Crystals that contain nitrogen: effective electron mass, effective hole mass and minimum direct gap

For 11 crystals that contain nitrogen, I ran PBE calculations in VASP 6.6.1 and collected the effective electron mass, effective hole mass and minimum direct gap in the table below. The crystal structures were relaxed with PBEsol beforehand, and these calculations use those geometries.

<table>
<tr><th>crystal</th><th>structure</th><th>electron mass (mₑ)</th><th>hole mass (mₑ)</th><th>minimum direct gap (eV)</th></tr>
<tr><td>Mg2SiGeN4</td><td>Pc</td><td>0.304</td><td>1.7</td><td>3.7</td></tr>
<tr><td>ScB4N5</td><td>R3m</td><td>2.795</td><td>0.8</td><td>2.1</td></tr>
<tr><td>Sc2InN3</td><td>P-3m1</td><td>0.519</td><td>0.4</td><td>2.1</td></tr>
<tr><td>TiSiN2O</td><td>Cm</td><td>1.728</td><td>1.6</td><td>2.1</td></tr>
<tr><td>Hf5SiN8</td><td>I-4</td><td>2.035</td><td>1.4</td><td>1.9</td></tr>
<tr><td>YSc2In2N5</td><td>R-3m</td><td>0.591</td><td>0.4</td><td>1.8</td></tr>
<tr><td>ScInN2</td><td>I4_1/amd</td><td>0.208</td><td>0.6</td><td>1.8</td></tr>
<tr><td>Ga5InN6</td><td>R3</td><td>0.141</td><td>0.4</td><td>1.4</td></tr>
<tr><td>Y2ScInN4</td><td>Cm</td><td>0.374</td><td>0.6</td><td>1.4</td></tr>
<tr><td>YScAlN3</td><td>I4mm</td><td>0.205</td><td>0.4</td><td>0.5</td></tr>
<tr><td>YSc2AlN4</td><td>I-4m2</td><td>0.222</td><td>0.3</td><td>0.4</td></tr>
</table>

YSc2AlN4 sits at the low end with a minimum direct gap of 0.4 eV, and Mg2SiGeN4 at the high end with 3.7 eV. There is a tendency for the minimum direct gap to be larger where the effective hole mass is larger. ScInN2 has a larger effective hole mass than Sc2InN3 (0.6 mₑ vs. 0.4 mₑ), yet the minimum direct gap of ScInN2 is smaller: 1.8 eV vs. 2.1 eV. Split the table into the 4 crystals that contain yttrium and the others: the mean minimum direct gap is 1.0 eV for the first group and 2.2 eV for the second.

The calculations do not settle whether each of these crystals can be made. Some are paper structures only.